Here are 7 crystals of three elements with their electronic permittivity and band gap. These values come from r2SCAN+D3(BJ)-ATM calculations run in the unnamed plane-wave code. Before these calculations, the structures had been relaxed with a different method, PBEsol. Unlike the other columns, the mean atomic mass is simply worked out from the formula.

```
crystal              electronic relative permittivity  band gap (eV)  mean atomic mass (u)
HfNF (half-Heusler)                             5.615          4.396                  70.5
Sc2InN3 (P2_1/m)                                8.247          1.640                  41.1
Al2GaN3 (Cmc2_1)                                4.571          3.968                  27.6
MgSiN2 (Pna2_1)                                 4.087          4.719                  20.1
Si2GeN4 (Pm)                                    4.259          4.207                  26.4
NaBiS2 (R-3m)                                   7.613          1.845                  74.0
Ca2VN3 (C2/c)                                   6.359          2.005                  28.9
```

If you sort by band gap, MgSiN2 comes out on top with 4.719 eV and Sc2InN3 at the bottom with 1.640 eV. Looking down the columns, crystals with a higher electronic permittivity usually show a smaller band gap. Compare HfNF with Al2GaN3. Although HfNF has the higher electronic permittivity, 5.615 against 4.571, its band gap of 4.396 eV is larger than that of Al2GaN3, 3.968 eV.